### Computed minimum direct gaps of crystals of 5 elements

The following 11 crystals of 5 elements were calculated with PBEsol+D3(BJ) in GPAW 26.7.0, and the table reports their minimum direct gaps. The geometries were taken from an earlier relaxation performed with r2SCAN. Unlike the other columns, the mean atomic mass is obtained from the formula rather than from the calculations.

| crystal | minimum direct gap (eV) | mean atomic mass (u) |
|---|---|---|
| K2BaMgP2O8 (P-3m1) | 5.571 | 31 |
| RbCdCO3F (P-6m2) | 1.640 | 40 |
| Sr2Cu2SeSF2 (P4mm) | 1.311 | 56 |
| Sr2Au2SeSF2 (P4mm) | 0.301 | 90 |
| ZnCdSiGeO6 (R3) | 2.655 | 37 |
| Cd2Bi2S4IBr (Cm) | 1.658 | 98 |
| Al3GaIn2As3P3 (Cm) | 1.256 | 58 |
| AlGaIn2S5O (Cm) | 0.651 | 50 |
| Mg2ZnHgTe3S (Pmm2) | 0.625 | 91 |
| KPH2SeO3 (Cm) | 3.974 | 25 |
| ZnGa2In2CdO8 (Pm) | 0.860 | 48 |

The minimum direct gaps range from 0.301 eV for Sr2Au2SeSF2 to 5.571 eV for K2BaMgP2O8. Crystals with a larger minimum direct gap tend to have a lower mean atomic mass, although the trend is not without exceptions. One departure concerns Cd2Bi2S4IBr and AlGaIn2S5O. The minimum direct gap is 1.658 eV for Cd2Bi2S4IBr and 0.651 eV for AlGaIn2S5O, while the mean atomic mass is 98 u and 50 u respectively, so the mean atomic mass of Cd2Bi2S4IBr is higher despite the larger minimum direct gap. For RbCdCO3F the minimum direct gap is 1.640 eV and the mean atomic mass 40 u. For Cd2Bi2S4IBr the values are 1.658 eV and 98 u, so only the mean atomic mass differs appreciably. Splitting the table by whether the crystals contain phosphorus gives mean minimum direct gaps of 3.600 eV for those 3 and 1.213 eV for the rest.